# Selected point defects in crystals that contain gallium: calculated maximum gap near the Fermi level, substitution energy and distance to the site's neighbours

Values of maximum gap near the Fermi level, substitution energy and distance to the site's neighbours are given for 13 point defects in crystals that contain gallium. They were obtained from PBEsol calculations run in VASP 6.6.1.

```
crystal      crystal structure                                                                defect  max. gap near the Fermi level (eV)  substitution energy (eV)  mean distance to neighbours (Å)
GaBO3                     R-3c                                            Sn-doped, cell of 40 atoms                                3.06                       6.5                             1.96
InGaZnO4                   R3m                                            Pb-doped, cell of 28 atoms                                0.52                       3.9                             2.17
AlGaInN3                  P3m1                                            Ge-doped, cell of 24 atoms                                0.38                       3.2                             1.96
GaAl3N4                     Cm                                            Ge-doped, cell of 32 atoms                                3.08                       2.8                             1.98
GaHO2                   Pmn2_1                                            Sn-doped, cell of 32 atoms                                2.63                       2.6                             2.16
GaAgSeS                    P-4                                            Hg-doped, cell of 32 atoms                                0.48                       2.1                             2.52
Al2Ga3As2P3                R3m                                            Si-doped, cell of 30 atoms                                1.25                       1.4                             2.37
GaP                zinc blende                                            As-doped, cell of 32 atoms                                1.41                       0.2                             2.42
GaIn3P4                   Amm2  Se-doped, +2.25% biaxial strain in the (001) plane, cell of 32 atoms                                0.33                       0.1                             2.69
Al5GaAs6                  Pmm2                                             P-doped, cell of 24 atoms                                1.31                      -0.2                             2.39
Ga5In3N8                  P3m1                                            Al-doped, cell of 48 atoms                                0.23                      -1.7                             1.93
Ga4SnO8                   C2/m                                            Al-doped, cell of 26 atoms                                2.29                      -2.7                             1.78
ScGaIn2O6                   R3                                            Al-doped, cell of 40 atoms                                2.47                      -2.8                             1.96
```

Of the crystals listed, Se-doped GaIn3P4 has the largest distance to the site's neighbours (2.69 Å) and Al-doped Ga4SnO8 the smallest (1.78 Å). Sorting by maximum gap near the Fermi level does not bring the values of distance to the site's neighbours into any recognizable order. Within the table, the 3 crystals that contain phosphorus show a mean distance to the site's neighbours of 2.49 Å, compared with 2.08 Å for those that do not. The defects are neutral. Their energies refer to atoms exchanged with the pure elements.